## Density and mean nearest-neighbour distance across a set of crystals of space group Pmn2_1

For 7 crystals of space group Pmn2_1 the table gives density and mean nearest-neighbour distance. The numbers were calculated with LDA, run in CP2K. The formula alone gives the mean atomic mass. It does not depend on the calculations.

```
crystal  mean atomic mass (u)  density (g/cm³)  mean nearest-neighbour distance (Å)
ZrTiSn2                    94            7.647                               2.7655
GaInAsP                    73            5.157                               2.4318
In2NCl                     70            5.585                               2.3336
Ge7C                       65            5.711                               2.1992
Ga2NCl                     47            4.671                               2.1397
Al2NCl                     26            2.661                               2.0708
Al2PN                      25            2.882                               2.0000
```

ZrTiSn2 has the highest density in the table, 7.647 g/cm³, while Al2NCl has the lowest, 2.661 g/cm³. A higher mean atomic mass usually comes with a higher density here, with some exceptions.

The trend fails for GaInAsP and Ge7C. GaInAsP leads in mean atomic mass, 73 u to 65 u, and yet its density of 5.157 g/cm³ is lower than the 5.711 g/cm³ of Ge7C. GaInAsP is less dense than Ge7C despite its heavier atoms because they take up more room, 23.38 Å³ per atom against 18.92 Å³. Density is mean atomic mass divided by volume per atom, so the larger volume explains it.